The table below gives the maximum zone-centre phonon frequency without LO shift and volume per atom of 13 crystals that contain carbon, calculated with PET-MAD-S 1.6 in UPET.

| crystal | max. phonon at Γ, no LO shift (cm⁻¹) | volume per atom (Å³) |
|---|---|---|
| Ca2Y2Bi2C (P-6m2) | 428.04 | 30.16 |
| TaW3CN3 (P3m1) | 697.90 | 10.42 |
| Zr2Mo2C3N (R-3m) | 637.98 | 11.57 |
| Si5Ge2C3 (R3m) | 814.46 | 13.86 |
| HfMoC (P3m1) | 605.46 | 13.91 |
| Ta2Nb3CN4 (Cm) | 666.49 | 10.99 |
| Ca3Hf3Pb2C2 (P-4m2) | 623.10 | 21.06 |
| Ta2Si2Ge3C (Cmm2) | 750.77 | 16.56 |
| TiTa3C2 (C2/m) | 703.12 | 13.64 |
| InAgB4C4 (P2/m) | 1136.49 | 10.78 |
| Ca2Sc2As2C (P-6m2) | 397.52 | 23.31 |
| SrCu4CS (P-6m2) | 682.65 | 17.00 |
| Li2BC2 (I4/mmm) | 1569.30 | 9.96 |

The maximum zone-centre phonon frequency without LO shift ranges from 397.52 cm⁻¹ for Ca2Sc2As2C to 1569.30 cm⁻¹ for Li2BC2. There is a general tendency for a larger volume per atom to be accompanied by a lower maximum zone-centre phonon frequency without LO shift. Compare Ta2Si2Ge3C with Zr2Mo2C3N: the volume per atom is 16.56 Å³ for Ta2Si2Ge3C and 11.57 Å³ for Zr2Mo2C3N, so larger for Ta2Si2Ge3C, whereas the maximum zone-centre phonon frequency without LO shift of Ta2Si2Ge3C, 750.77 cm⁻¹, is higher than that of Zr2Mo2C3N, 637.98 cm⁻¹. Si5Ge2C3 and TaW3CN3 likewise break the trend. The volume per atom of Si5Ge2C3 is larger, at 13.86 Å³ compared with 10.42 Å³, whereas its maximum zone-centre phonon frequency without LO shift is higher: 814.46 cm⁻¹ against 697.90 cm⁻¹ for TaW3CN3. The mean maximum zone-centre phonon frequency without LO shift is 482.89 cm⁻¹ for the 3 crystals that contain calcium and 826.46 cm⁻¹ for the remainder.